This memo covers 15 crystals of space group Pm-3m. Their shear modulus and elastic constant C12 come from PBEsol calculations run in GPAW and are given in the table that follows.

```
crystal,shear modulus (GPa),C12 (GPa)
Ge4Te3Se,46,-0.71
Sr3BiAs,21,4.65
Ca3PN,57,21.60
Ca3AsN,55,22.55
Sr3SnO,39,24.52
Ca3BiN,51,25.91
Ca3SbN,53,26.15
Ca3SnO,50,30.52
Lu3TlC,80,34.52
Sc3TlC,89,42.10
S,19,72.87
Zr3VC4,174,108.85
Mn3InC,122,118.47
Ti3TaC4,210,126.57
TiNb3N4,163,142.98
```

The elastic constant C12 spans a range from -0.71 GPa for Ge4Te3Se up to 142.98 GPa for TiNb3N4. The table shows a positive tendency between shear modulus and elastic constant C12. A higher shear modulus mostly comes with a higher elastic constant C12. Ca3PN and S go against this tendency. The shear modulus of Ca3PN (57 GPa) is higher than that of S (19 GPa), yet its elastic constant C12 (21.60 GPa) is lower than the elastic constant C12 of S (72.87 GPa). The 5 crystals that contain carbon have a mean elastic constant C12 of 86.10 GPa. The others average 37.10 GPa. The series Ca3PN 21.60 GPa, Ca3AsN 22.55 GPa, Ca3SbN 26.15 GPa, Ca3BiN 25.91 GPa replaces a single element by the next one down its group, yet the elastic constant C12 goes up at some steps and down at others.